We calculated the volume per atom, effective hole mass and band gap of 12 crystals that contain aluminium with r2SCAN+D3(BJ)-ATM in the unnamed code, and the results are listed below. The mean atomic mass is included for reference and follows from the formula alone.

```
crystal                mean atomic mass (u)  volume per atom (Å³)  hole mass (mₑ)  band gap (eV)
LaScAl2O6 (P4/mmm)                     33.4                10.072           0.855            2.4
Sc3Al3Ga3In2BN12 (P3)                  34.7                11.823           0.787            2.1
SrAlGaSe4 (P4/nbm)                     71.5                26.563           0.728            2.3
AlGaAu2O4 (R-3m)                       69.3                11.500           0.400            0.6
CaAlAsO (P6_3mc)                       39.5                18.316           0.350            2.5
GaAlP2 (P3m1)                          39.7                20.218           0.348            1.8
Al5SbAs4 (Imm2)                        55.6                23.824           0.342            1.2
AlIn5N6 (P31m)                         57.1                14.479           0.248            0.6
Al5GaIn2As8 (I-4m2)                    64.6                23.872           0.225            1.4
AlGa2As2P (P3m1)                       57.9                21.723           0.206            1.5
Al2GaIn2As5 (R3m)                      72.8                24.741           0.152            0.7
GaAlSb2 (P3m1)                         85.1                28.796           0.143            0.6
```

Looking down the effective hole mass column, the largest value belongs to LaScAl2O6 (0.855 mₑ) and the smallest to GaAlSb2 (0.143 mₑ). The volume per atom and the effective hole mass mostly pull in opposite directions here: a larger volume per atom usually comes with a smaller effective hole mass. Not every crystal fits, though. SrAlGaSe4 has a larger volume per atom than AlIn5N6 (26.563 Å³ against 14.479 Å³), yet a larger effective hole mass (0.728 mₑ against 0.248 mₑ).